What follows is a table of band gap, interlayer binding energy, layer spacing and mean nearest-neighbour distance for 11 sheets that contain selenium, computed with LDA in GPAW.

```json
[
  {"crystal": "GeSeS", "form": "turned 180°, S over S", "band gap (eV)": 0.00, "binding energy of the two layers (J/m²)": 0.20, "layer spacing (Å)": 5.7685, "mean nearest-neighbour distance (Å)": 2.451},
  {"crystal": "TiSe2", "form": "parallel, Se over Ti", "band gap (eV)": 0.00, "binding energy of the two layers (J/m²)": 0.22, "layer spacing (Å)": 6.1425, "mean nearest-neighbour distance (Å)": 2.512},
  {"crystal": "GeSb2Se4", "form": "turned 180°, Se over a deeper Se", "band gap (eV)": 0.00, "binding energy of the two layers (J/m²)": 0.26, "layer spacing (Å)": 12.8358, "mean nearest-neighbour distance (Å)": 2.739},
  {"crystal": "HfSeS", "form": "parallel, Se over Hf", "band gap (eV)": 0.36, "binding energy of the two layers (J/m²)": 0.15, "layer spacing (Å)": 6.0341, "mean nearest-neighbour distance (Å)": 2.551},
  {"crystal": "WTeSe", "form": "turned 180°, Se over a hollow", "band gap (eV)": 0.98, "binding energy of the two layers (J/m²)": 0.16, "layer spacing (Å)": 6.8677, "mean nearest-neighbour distance (Å)": 2.573},
  {"crystal": "GaInSe2", "form": "turned 180°, Se over a hollow", "band gap (eV)": 1.01, "binding energy of the two layers (J/m²)": 0.16, "layer spacing (Å)": 7.9519, "mean nearest-neighbour distance (Å)": 2.530},
  {"crystal": "WSeS", "form": "parallel, S over Se", "band gap (eV)": 1.16, "binding energy of the two layers (J/m²)": 0.08, "layer spacing (Å)": 6.9566, "mean nearest-neighbour distance (Å)": 2.426},
  {"crystal": "WSe2", "form": "turned 180°, Se over Se", "band gap (eV)": 1.51, "binding energy of the two layers (J/m²)": 0.09, "layer spacing (Å)": 7.1030, "mean nearest-neighbour distance (Å)": 2.506},
  {"crystal": "GeSe", "form": "parallel, Ge over Se", "band gap (eV)": 1.53, "binding energy of the two layers (J/m²)": 0.09, "layer spacing (Å)": 5.2184, "mean nearest-neighbour distance (Å)": 2.508},
  {"crystal": "GaSe", "form": "turned 180°, Se over Ga", "band gap (eV)": 1.58, "binding energy of the two layers (J/m²)": 0.14, "layer spacing (Å)": 7.8906, "mean nearest-neighbour distance (Å)": 2.429},
  {"crystal": "Ga2SeS", "form": "parallel, S over Se", "band gap (eV)": 1.90, "binding energy of the two layers (J/m²)": 0.06, "layer spacing (Å)": 8.4612, "mean nearest-neighbour distance (Å)": 2.383}
]
```

GeSb2Se4 has the highest interlayer binding energy in the table, at 0.26 J/m². The lowest interlayer binding energy belongs to Ga2SeS, at 0.06 J/m². As a rough guide, the crystals whose interlayer binding energy is higher are mostly the ones whose band gap is smaller. The tendency does not hold for GaSe and WSeS. Although GaSe has a higher interlayer binding energy (0.14 J/m² against 0.08 J/m²), its band gap (1.58 eV) is larger than that of WSeS (1.16 eV).